None of the values in this table are measured. The elastic constant C11, transverse speed of sound and elastic constant C44 of these 18 crystals of two elements come from PET-MAD-S 1.6 calculations carried out in UPET.

```
crystal	structure	C11 (GPa)	transverse speed of sound (km/s)	C44 (GPa)
SO3	R-3c	447.41	7.206	283.37
TaRh3	Cu3Au type	384.35	3.195	172.83
SiC	P3m1	459.80	7.237	124.34
AlRu	CsCl type	316.91	3.666	124.05
Ti3Pd2	I4/mmm	159.08	2.592	80.38
RhMo3	Pm-3n	393.45	3.006	74.69
InCu3	Cu3Au type	147.68	2.235	67.89
GaAs	zinc blende	100.54	2.784	52.00
Ge9C	R3m	134.38	2.914	41.80
WO3	R-3c	140.62	2.815	40.51
Ag3Au	P4/mmm	135.92	1.513	39.80
ThZn2	P6/mmm	137.64	1.931	34.79
LaP	rock salt	182.77	3.066	34.74
LiHg	CsCl type	42.47	1.152	23.69
Th2Ag	I4/mcm	106.55	1.476	22.81
SnS	rock salt	131.02	2.352	16.85
Al5Cu	P-3m1	137.77	2.681	15.52
LiGa2	fluorite	49.56	1.417	11.85
```

As a rule, the crystals with a higher elastic constant C11 also have a higher transverse speed of sound, though the rule is not strict. InCu3 and Ge9C run against this: InCu3 has the higher elastic constant C11 (147.68 GPa against 134.38 GPa), yet its transverse speed of sound is lower (2.235 km/s against 2.914 km/s). If we sort the table by transverse speed of sound, SiC comes out on top with 7.237 km/s and LiHg at the bottom with 1.152 km/s.